The table below gives the calculated elastic constant C33, Young's modulus, elastic constant C13 and density of 14 crystals that contain oxygen, obtained with PBEsol in VASP.

| crystal | C33 (GPa) | Young's modulus (GPa) | C13 (GPa) | density (g/cm³) |
|---|---|---|---|---|
| Rb3NbO8 (I-42m) | 43 | 38.1 | 15.40 | 4.0 |
| NaSbO3 (R-3) | 88 | 96.8 | 26.89 | 4.9 |
| SrSnB2O6 (R-3) | 120 | 130.8 | 78.69 | 4.5 |
| CdMoSiO6 (P312) | 150 | 143.0 | 78.51 | 5.5 |
| YInO3 (R32) | 194 | 158.9 | 110.97 | 6.1 |
| GeSnO4 (I4_1/a) | 218 | 152.6 | 123.19 | 6.8 |
| ZrNbO4 (P-4m2) | 313 | 201.1 | 79.57 | 6.4 |
| Ca2TaAlO6 (P4/mmm) | 324 | 273.0 | 96.11 | 5.5 |
| Mg5Zn2O7 (R-3m) | 335 | 252.3 | 85.13 | 4.6 |
| Mg3ZnSi2O8 (P-3m1) | 348 | 139.7 | 69.98 | 3.7 |
| LaTaSiGeO8 (I-4m2) | 398 | 198.3 | 132.47 | 6.2 |
| CaTaNO2 (P4/mmm) | 454 | 307.0 | 94.49 | 7.0 |
| GeSnO4 (P-42_1m) | 465 | 269.3 | 151.38 | 6.6 |
| GeO2 (P4_2/mnm) | 533 | 335.5 | 166.84 | 6.1 |

The highest density belongs to CaTaNO2 (7.0 g/cm³), the lowest density to Mg3ZnSi2O8 (3.7 g/cm³). In most cases a crystal with a higher elastic constant C13 also has a higher density. One exception is GeO2, whose elastic constant C13 of 166.84 GPa is higher than the 94.49 GPa of CaTaNO2, whilst its density, 6.1 g/cm³, is lower than 7.0 g/cm³. Averaged over the 4 crystals that contain germanium, the density is 6.4 g/cm³. For the others it is 5.2 g/cm³.